## Crystals of space group P3m1 that contain ruthenium: density and volume per atom

For 15 crystals of space group P3m1 that contain ruthenium I ran PET-OMAD-S calculations in UPET 0.3.1. The table shows the resulting density and volume per atom. The mean atomic mass isn't a calculated result. It follows directly from the formula.

\begin{tabular}{lrrr}
\hline
crystal & density (g/cm³) & volume per atom (Å³) & mean atomic mass (u) \\
\hline
IrRu3 & 15.25 & 13.5 & 123.9 \\
Cu2AgRu & 10.46 & 13.3 & 84.0 \\
RuMoN2 & 9.45 & 9.9 & 56.3 \\
Ru2SiGe & 9.76 & 12.9 & 75.7 \\
NbRuN2 & 7.50 & 12.3 & 55.5 \\
Ru3Mo2 & 11.63 & 14.1 & 99.0 \\
HfTiRuN3 & 10.18 & 10.0 & 61.6 \\
TaV2RuCN3 & 9.71 & 9.4 & 54.7 \\
Ni2Ir3RuSi3 & 11.56 & 14.0 & 97.7 \\
Ir3Ru4 & 17.10 & 13.6 & 140.1 \\
NiRu2SiGe2 & 9.37 & 12.8 & 72.4 \\
NiPtRu2 & 14.40 & 13.1 & 114.0 \\
Ru2Mo2CN3 & 9.18 & 10.1 & 56.0 \\
Ru3Mo & 11.99 & 13.8 & 99.8 \\
AlRu & 7.54 & 14.1 & 64.0 \\
\hline
\end{tabular}

I see a tendency for a larger volume per atom to come with a higher mean atomic mass, with a few entries that don't follow it. I'd point to AlRu and NiPtRu2 as one exception. The volume per atom is 14.1 Å³ for AlRu and 13.1 Å³ for NiPtRu2, while the mean atomic mass is 64.0 u for AlRu and 114.0 u for NiPtRu2, so the mean atomic mass of AlRu is lower despite its larger volume per atom. Likewise, Ru3Mo2 has a larger volume per atom than Ir3Ru4 (14.1 Å³ compared with 13.6 Å³), and still its mean atomic mass is lower, at 99.0 u compared with 140.1 u. Taking only the 5 crystals that contain nitrogen, the average volume per atom is 10.3 Å³. The remaining crystals average 13.5 Å³. Whether all of these crystals can be made is not something these calculations show. Some of them exist only on paper.